Effective electron mass and band gap of crystals that contain oxygen

Effective electron mass and band gap, calculated with LAK in VASP 6.6.1, for 10 crystals that contain oxygen. Values are below. Structures were relaxed beforehand with a different method, r2SCAN. Not computed: mean atomic mass. It is fixed by the formula.

| crystal | structure | mean atomic mass (u) | electron mass (mₑ) | band gap (eV) |
|---|---|---|---|---|
| HfSn3O8 | Pmmm | 55.22 | 0.292 | 2.627 |
| TiSiGe2O8 | Cmmm | 29.10 | 1.546 | 2.393 |
| Zn4CdO5 | I-4m2 | 45.39 | 0.171 | 0.911 |
| NbGaO4 | P2/c | 37.77 | 1.122 | 3.710 |
| Sr2I2O | Cmmm | 89.01 | 0.649 | 2.938 |
| Y7ScO12 | Pm | 42.96 | 0.814 | 3.462 |
| La2LuAl3O9 | Cmmm | 45.18 | 0.528 | 3.992 |
| Ca2TaInO6 | I4/m | 47.19 | 0.439 | 4.799 |
| HfSiO4 | I4_1md | 45.10 | 1.427 | 4.109 |
| Zr3SiO8 | Pmmm | 35.81 | 0.924 | 2.061 |

Largest value of effective electron mass is for TiSiGe2O8 (1.546 mₑ). Smallest is for Zn4CdO5 (0.171 mₑ). Crystals with a higher mean atomic mass mostly have a smaller effective electron mass. Not without exceptions. Compare Sr2I2O and Zn4CdO5. Sr2I2O has the higher mean atomic mass, 89.01 u against 45.39 u. But its effective electron mass is larger, 0.649 mₑ against 0.171 mₑ. Close in mean atomic mass, not in effective electron mass. La2LuAl3O9: 45.18 u and 0.528 mₑ. HfSiO4: 45.10 u and 1.427 mₑ.